### Survey of effective electron mass, mean nearest-neighbour distance and band gap in crystals of four elements

Each row gives the calculated effective electron mass, mean nearest-neighbour distance and band gap for one of 11 crystals of four elements. The calculations used r2SCAN, run in VASP 6.6.1.

| crystal | electron mass (mₑ) | mean nearest-neighbour distance (Å) | band gap (eV) |
|---|---|---|---|
| Na2AgSbBr6 (Fm-3m) | 0.28 | 2.9969 | 1.019 |
| Cs2MgPbBr6 (P4/mmm) | 0.23 | 2.9806 | 2.473 |
| Al2GaAg3Se6 (C2) | 0.14 | 2.4719 | 0.931 |
| Ag6AsPSe8 (Pm) | 0.17 | 2.4122 | 0.491 |
| Ca2ZrHfO6 (P4/mmm) | 0.53 | 2.2077 | 4.022 |
| YSc2AlN4 (Pmmm) | 0.30 | 2.1823 | 0.654 |
| KLaHfO4 (P4/nmm) | 1.11 | 2.1666 | 3.897 |
| Al2GaIn5N8 (Cm) | 0.12 | 1.9999 | 0.921 |
| AlGaAg2O4 (P-3m1) | 0.41 | 1.9947 | 1.480 |
| Ta3NbGa4O16 (C2) | 1.14 | 1.9277 | 3.833 |
| BaHfP2O8 (P-3m1) | 0.73 | 1.6853 | 5.139 |

A larger effective electron mass generally goes with a larger band gap. Ag6AsPSe8 and Al2GaIn5N8 depart from this. Ag6AsPSe8 has the larger effective electron mass (0.17 mₑ against 0.12 mₑ), yet its band gap is smaller (0.491 eV against 0.921 eV).

The same holds for YSc2AlN4 relative to Cs2MgPbBr6. At 0.30 mₑ, its effective electron mass is larger than the 0.23 mₑ of Cs2MgPbBr6, yet its band gap, 0.654 eV, is smaller than the 2.473 eV of Cs2MgPbBr6. Crystals that contain oxygen, 5 in number, show a mean effective electron mass of 0.78 mₑ, while the others show 0.21 mₑ.